The table holds 14 films with (10-10) faces. It lists their mean nearest-neighbour distance and surface energy. MACE was used to compute these with MACE-MPA-0.

| crystal | crystal structure | film | mean nearest-neighbour distance (Å) | surface energy (J/m²) |
|---|---|---|---|---|
| Ti2CO(10-10) | R-3m | 5.2 Å | 1.9787 | 2.9 |
| NbReSi(10-10) | P-62m | 17.8 Å | 2.5267 | 2.6 |
| HfTi2N3(10-10) | P-3m1 | 8.0 Å | 2.0416 | 2.5 |
| Cu5W(10-10) | P6_322 | 11.6 Å | 2.5473 | 2.1 |
| YOs2(10-10) | P6_3/mmc | 13.6 Å | 2.7298 | 1.8 |
| AlNi(10-10) | R-3m | 4.7 Å | 2.4015 | 1.4 |
| MgZnO2(10-10) | R-3m | 3.5 Å | 1.9949 | 1.4 |
| ZrGe(10-10) | NiAs type | 13.2 Å | 2.7326 | 1.1 |
| LaZnNi(10-10) | P-62m | 6.2 Å | 2.6732 | 1.0 |
| CaAg4Bi2(10-10) | R-3m | 4.2 Å | 2.9089 | 0.6 |
| MgS(10-10) | wurtzite | 7.0 Å | 2.3806 | 0.5 |
| InSb(10-10) | wurtzite | 12.0 Å | 2.8333 | 0.4 |
| MgTe(10-10) | wurtzite | 8.0 Å | 2.7457 | 0.3 |
| CdTe(10-10) | wurtzite | 12.1 Å | 2.8259 | 0.2 |

Crystals with a higher surface energy mostly have a smaller mean nearest-neighbour distance. This is a tendency, not a strict rule. Compare YOs2(10-10) with MgS(10-10). The surface energy is higher for YOs2(10-10), at 1.8 J/m² against 0.5 J/m². The mean nearest-neighbour distance of YOs2(10-10), 2.7298 Å, is nevertheless larger than that of MgS(10-10), 2.3806 Å.